This section looks at 8 crystals of space group P-43m that contain selenium. For each of them, the Grüneisen parameter, lattice parameter a and Young's modulus were calculated with PET-OMAD-S, using UPET 0.3.1.

| crystal | Grüneisen parameter at 300 K | a (Å) | Young's modulus (GPa) |
|---|---|---|---|
| Be4Se3S | 0.8 | 5.058 | 132.35 |
| Zn4Se3O | 0.8 | 5.361 | 82.40 |
| Zn4SeS3 | 0.8 | 5.426 | 83.89 |
| Zn4Se3S | 0.8 | 5.565 | 76.22 |
| MgZn3Se4 | 0.7 | 5.712 | 61.98 |
| Zn3HgSe4 | 0.7 | 5.756 | 63.79 |
| ZnCd3Se4 | 0.4 | 5.970 | 48.98 |
| NaLi7Se4 | 1.2 | 6.077 | 52.29 |

Of the crystals in the table, Be4Se3S has the highest Young's modulus, at 132.35 GPa, and ZnCd3Se4 has the lowest Young's modulus, at 48.98 GPa. In most cases, a crystal with a higher Young's modulus has a smaller lattice parameter a.

Zn4SeS3 departs from this tendency: its Young's modulus is higher than that of Zn4Se3O (83.89 GPa against 82.40 GPa), yet its lattice parameter a is larger (5.426 Å against 5.361 Å). The 3 crystals that contain sulfur have a mean Young's modulus of 97.49 GPa, while the others have a mean Young's modulus of 61.89 GPa.